For each of 9 point defects in crystals that contain phosphorus, the following table gives the change in volume per atom, distance to the site's neighbours and density of states near the Fermi level as calculated with LDA in the unnamed plane-wave code.

| crystal | crystal structure | defect | change in volume (%) | mean distance to neighbours (Å) | DOS within 0.4 eV of the Fermi level (states/eV per atom) |
|---|---|---|---|---|---|
| BaPtP | P2_13 | Se-doped, cell of 48 atoms | 0.722 | 2.53 | 0.395 |
| Ga5AsP2N2 | R3m | O-doped, cell of 30 atoms | 2.093 | 2.29 | 0.114 |
| CaMn2AsP | P3m1 | Cd-doped, cell of 30 atoms | -1.474 | 2.80 | 0.839 |
| Al2Ga4PN5 | P3m1 | Sn-doped, cell of 48 atoms | 2.196 | 2.10 | 0.092 |
| Nb4P3C | P3m1 | 16.7% S | -0.093 | 2.56 | 0.465 |
| B7P2N5 | R3m | 14.3% Si | 7.073 | 2.06 | 0.117 |
| Ga3BSbP3 | Pmm2 | N-doped, cell of 32 atoms | -1.224 | 1.77 | 0.178 |
| Mg4P2Se | P4/mmm | Te-doped, cell of 28 atoms | 2.349 | 2.74 | 0.412 |
| Nb4AsP3 | Cm | Sn-doped, +1% biaxial strain in the (001) plane, cell of 24 atoms | 1.842 | 2.66 | 0.342 |

At the upper end of the range of density of states near the Fermi level lies Cd-doped CaMn2AsP with 0.839 states/eV per atom, and at the lower end Sn-doped Al2Ga4PN5 with 0.092 states/eV per atom. Moving to entries with a larger distance to the site's neighbours, one usually finds that the density of states near the Fermi level is higher as well.

Compared with N-doped Ga3BSbP3, O-doped Ga5AsP2N2 has a larger distance to the site's neighbours (2.29 Å vs. 1.77 Å) and still a lower density of states near the Fermi level (0.114 states/eV per atom vs. 0.178 states/eV per atom), contrary to the trend. The 3 crystals that contain nitrogen have a mean density of states near the Fermi level of 0.108 states/eV per atom, compared with 0.439 states/eV per atom for the rest.